Crystals that contain carbon and their calculated effective electron mass, band gap and formation energy

The effective electron mass, band gap and formation energy given below for 10 crystals that contain carbon come from calculations with PBEsol in VASP 6.6.1.

| crystal | electron mass (mₑ) | band gap (eV) | formation energy (eV/atom) |
|---|---|---|---|
| SiSn5C6 (P31m) | 0.17 | 1.49 | 0.60 |
| CsKPtC2 (P2/m) | 0.24 | 0.66 | -0.03 |
| BeAl2C2 (P-3m1) | 0.38 | 0.95 | 0.22 |
| Si5SnC6 (R3) | 0.38 | 2.22 | -0.05 |
| GeSnC14 (P-4m2) | 0.41 | 1.55 | 1.03 |
| Cs2CO3 (P6_3/mcm) | 0.58 | 3.29 | -1.73 |
| MgZn3C4N8 (C2) | 0.80 | 3.52 | -0.24 |
| Na4SiCS6 (C2) | 0.85 | 1.30 | -0.70 |
| LiAg3C2O6 (P1) | 0.96 | 0.91 | -1.05 |
| HfSi6C7 (R3m) | 1.02 | 0.94 | -0.17 |

Of all the crystals listed, HfSi6C7 has the largest effective electron mass (1.02 mₑ) and SiSn5C6 the smallest (0.17 mₑ). As a rule, though not in every case, the crystals with a larger effective electron mass are those with a lower formation energy. HfSi6C7 and Cs2CO3 run against this tendency. Although the effective electron mass of HfSi6C7 is larger, 1.02 mₑ as against 0.58 mₑ, its formation energy (-0.17 eV/atom) is higher than that of Cs2CO3 (-1.73 eV/atom). With PBEsol, calculated band gaps usually come out smaller than the measured values.